# Calculated minimum optical phonon frequency and mean nearest-neighbour distance for crystals that contain lead

This table gives calculated values of the minimum optical phonon frequency and mean nearest-neighbour distance for 12 crystals that contain lead. All calculations were carried out with PBE in Quantum ESPRESSO.

```
crystal	structure	min. optical phonon at Γ (cm⁻¹)	mean nearest-neighbour distance (Å)
MnPbO4	Cmmm	-54.0	1.9617
PbTiO3	R3m	62.0	1.9952
HfAl2PbO6	P4/mmm	-213.4	2.0021
MgMoPb2O6	I4/m	-64.6	2.0926
HfPbO4	P-4m2	80.1	2.1047
CaMoPb2O6	Fm-3m	-191.1	2.1616
ZnPbS2	P3m1	32.8	2.4858
PtPb3S8	R-3m	40.7	2.5337
BaPbO2	P4/mmm	-235.8	2.6953
MgPb2SeS2	Immm	38.0	2.8277
PbBrCl	P4/nmm	14.4	3.1208
Pb2TeS	P4/mmm	-85.9	3.1594
```

In this table there is no clear relation between the minimum optical phonon frequency and the mean nearest-neighbour distance. The phonon table lists imaginary frequencies as negative numbers. If you find one, the structure as it stands is not stable. These results do not show whether each crystal can be made, and a number of them are purely hypothetical.